Table below has 14 films with (010) faces. Columns: minimum direct gap, mean nearest-neighbour distance, surface energy and electron affinity. All values calculated with r2SCAN in the unnamed code.

```
crystal	crystal structure	film	minimum direct gap (eV)	mean nearest-neighbour distance (Å)	surface energy (J/m²)	electron affinity (eV)
SiGeSnN4(010)	P2_1/m	4.7 Å	0.342	1.7608	2.19	5.643
Sc3GaIn2N6(010)	C2/m	9.6 Å	0.952	2.1144	2.11	3.265
Al2GaIn3N6(010)	Cm	5.0 Å	0.858	1.8969	1.79	4.306
SiGeO4(010)	Cmmm	15.3 Å	3.133	1.7936	1.28	4.924
Mg2ZnCdO4(010)	Amm2	16.0 Å	1.480	1.9657	1.03	4.484
ZrGeO4(010)	Cmmm	6.7 Å	2.418	1.8993	1.01	5.380
SrW2O6(010)	C2/m	8.8 Å	2.022	1.9168	1.00	4.185
ZrTi3O8(010)	Cmmm	9.8 Å	1.921	1.9114	0.98	5.464
GaIn2AsP2(010)	Cc	12.3 Å	1.457	2.4340	0.69	3.999
Cd2Ag3BiO6(010)	C2/m	10.1 Å	0.212	2.1042	0.63	4.965
Ba3P4(010)	Fdd2	9.2 Å	0.807	2.6449	0.52	1.977
AlIn4Sb5(010)	Cm	6.9 Å	0.701	2.7689	0.50	4.442
GaIn4Sb3As2(010)	Cm	8.9 Å	1.132	2.6423	0.44	3.754
TlAgTe(010)	Pnma	7.3 Å	0.972	2.9075	0.26	3.767
```

Trend: larger electron affinity, smaller mean nearest-neighbour distance. It holds for most rows, not all. Cd2Ag3BiO6(010) and Al2GaIn3N6(010) go against this. Electron affinity: 4.965 eV for Cd2Ag3BiO6(010), 4.306 eV for Al2GaIn3N6(010). Mean nearest-neighbour distance: 2.1042 Å for Cd2Ag3BiO6(010), 1.8969 Å for Al2GaIn3N6(010). So Cd2Ag3BiO6(010) has the larger electron affinity but the larger mean nearest-neighbour distance.